Bulk modulus and formation energy for a set of crystals that contain scandium

The table below lists the bulk modulus and formation energy of 15 crystals that contain scandium, calculated with PBEsol in Quantum ESPRESSO. The mean atomic mass is derived from the formula alone and does not come from the calculations.

| crystal | structure | mean atomic mass (u) | bulk modulus (GPa) | formation energy (eV/atom) |
|---|---|---|---|---|
| ScIn3 | Cu3Au type | 97.35 | 65.90 | -0.37 |
| ScAg | CsCl type | 76.41 | 93.19 | -0.31 |
| ScAuSn | half-Heusler | 120.21 | 102.04 | -0.83 |
| ScAuGe | half-Heusler | 104.85 | 109.23 | -0.75 |
| ScRhSe | half-Heusler | 75.61 | 127.30 | -1.08 |
| ScInO3 | cubic perovskite | 41.55 | 139.80 | -1.85 |
| ScNi2Sn | Heusler | 70.26 | 144.81 | -0.59 |
| YScSi2O7 | C2 | 27.46 | 149.58 | -3.30 |
| ScRu | CsCl type | 73.01 | 156.73 | -0.49 |
| Sc2AlN3 | Cmc2_1 | 26.49 | 167.69 | -1.74 |
| ScZr3Ru4 | Im-3m | 90.36 | 190.85 | -0.65 |
| YScGaN3 | P3m1 | 40.93 | 192.87 | -1.30 |
| YSc2N3 | Immm | 36.81 | 194.86 | -1.97 |
| YScAlN3 | P3m1 | 33.81 | 202.83 | -1.63 |
| Sc3AlN4 | Cmmm | 27.23 | 220.37 | -1.84 |

The bulk modulus ranges from 65.90 GPa for ScIn3 to 220.37 GPa for Sc3AlN4. In most cases, a crystal with a higher mean atomic mass has a lower bulk modulus.

ScZr3Ru4 and ScInO3 run against this tendency. ScZr3Ru4 has the higher mean atomic mass of the two (90.36 u against 41.55 u), yet its bulk modulus is higher (190.85 GPa against 139.80 GPa). YScSi2O7 and Sc3AlN4 have nearly the same mean atomic mass (27.46 u and 27.23 u) but clearly different values of the bulk modulus (149.58 GPa and 220.37 GPa).

It should be recorded that these results do not show which of the crystals can actually be prepared. Some are known only from calculation.